Table of transverse speed of sound, net spin moment per atom and elastic constant C44 for crystals of space group Pm-3m

Below are 13 crystals of space group Pm-3m with their transverse speed of sound, net spin moment per atom and elastic constant C44, each calculated with PBE using VASP.

\begin{tabular}{lrrr}
\hline
crystal & transverse speed of sound (km/s) & net moment per atom (μB) & C44 (GPa) \\
\hline
Eu3GaO & 1.90 & 4.227 & 28.48 \\
SrCo3O4 & 2.15 & 1.125 & 22.94 \\
Eu3CdO4 & 2.44 & 2.570 & 44.34 \\
Mn4P & 2.52 & 2.600 & 16.42 \\
Co3PbC & 2.61 & 0.437 & 66.56 \\
TlCo3N & 2.69 & 0.594 & 81.07 \\
LiNi3C & 2.88 & 0.124 & 27.81 \\
GaFe3C & 3.51 & 0.645 & 66.86 \\
Hf3CrN4 & 3.66 & 0.422 & 130.93 \\
ZnCo3C & 3.74 & 0.217 & 90.91 \\
LiCo3C & 3.83 & 0.405 & 63.89 \\
V3InN4 & 4.13 & 0.498 & 109.60 \\
CeB6 & 4.93 & 0.101 & 72.44 \\
\hline
\end{tabular}

Eu3GaO has the largest net spin moment per atom in the table (4.227 μB), and CeB6 has the smallest (0.101 μB). Transverse speed of sound and net spin moment per atom mostly move in opposite directions here. V3InN4 runs against this: its transverse speed of sound is higher than that of LiNi3C (4.13 km/s against 2.88 km/s), but its net spin moment per atom is larger (0.498 μB against 0.124 μB).